Maximum zone-centre phonon frequency without LO shift, formation energy and minimum optical phonon frequency, calculated with PBE in VASP 6.6.1, for 11 crystals that contain copper. Values are below.

| crystal | max. phonon at Γ, no LO shift (cm⁻¹) | formation energy (eV/atom) | min. optical phonon at Γ (cm⁻¹) |
|---|---|---|---|
| Sc2AlCu3O6 (C2/m) | 685.99 | -2.252 | 59 |
| AlCuO2 (P6_3/mmc) | 811.75 | -2.078 | 72 |
| MgTiCu2O4 (C2/m) | 684.94 | -2.004 | 68 |
| TaCu3S4 (P-43m) | 408.73 | -0.624 | 89 |
| Al2NiCu (Heusler) | 301.91 | -0.443 | 137 |
| CuInS2 (P6_3/mmc) | 422.52 | -0.383 | 21 |
| CuPdSn (I4/mmm) | 191.66 | -0.263 | 73 |
| CuAu3Sn4 (P-3m1) | 196.97 | -0.158 | 38 |
| Al4CuAg (P4/mmm) | 317.10 | 0.071 | 89 |
| Cu2PdSn (P-6m2) | 260.48 | 0.074 | 72 |
| CuRh (WC type) | 247.25 | 0.093 | 108 |

Crystals with a higher formation energy mostly have a lower maximum zone-centre phonon frequency without LO shift. Not without exceptions. Cu2PdSn is an exception with respect to CuPdSn. Its formation energy is higher (0.074 eV/atom against -0.263 eV/atom), but its maximum zone-centre phonon frequency without LO shift is higher (260.48 cm⁻¹ against 191.66 cm⁻¹). CuRh has the highest formation energy in the table, 0.093 eV/atom. Sc2AlCu3O6 has the lowest, -2.252 eV/atom. 3 crystals contain oxygen. Their mean formation energy is -2.111 eV/atom. The others average -0.204 eV/atom.